# Calculated mean nearest-neighbour distance, band gap and effective electron mass of crystals that contain cadmium

Here are the calculated mean nearest-neighbour distance, band gap and effective electron mass of 10 crystals that contain cadmium. Method: PBEsol, run in Quantum ESPRESSO.

```
crystal     structure  mean nearest-neighbour distance (Å)  band gap (eV)  electron mass (mₑ)
MgZn3Cd2O6         R3                                1.997           0.61               0.133
TiCd2SnO6          R3                                2.021           2.15               0.325
Mg2ZnCdO4        P4mm                                2.095           0.57               0.247
CaMg3CdO5        Imm2                                2.166           2.30               0.319
Be5CdSe6         P3m1                                2.251           1.42               0.332
Ca4CdO5          Immm                                2.363           2.62               0.445
Zn3CdTe2S2       Cmm2                                2.452           0.65               0.103
AlCdSbSe          R3m                                2.545           0.40               0.074
Cd2BrCl3        P-6m2                                2.552           0.97               0.234
CdPbTe2          P3m1                                2.882           0.68               0.303
```

In band gap, AlCdSbSe sits at the bottom with 0.40 eV. Ca4CdO5 sits at the top with 2.62 eV. A larger effective electron mass tends to go with a larger band gap.

Mg2ZnCdO4 is an exception. Its effective electron mass is larger than that of Zn3CdTe2S2 (0.247 mₑ against 0.103 mₑ), but its band gap is smaller (0.57 eV against 0.65 eV). Of the crystals, 3 contain zinc. Their mean band gap is 0.61 eV, against 1.51 eV for the others.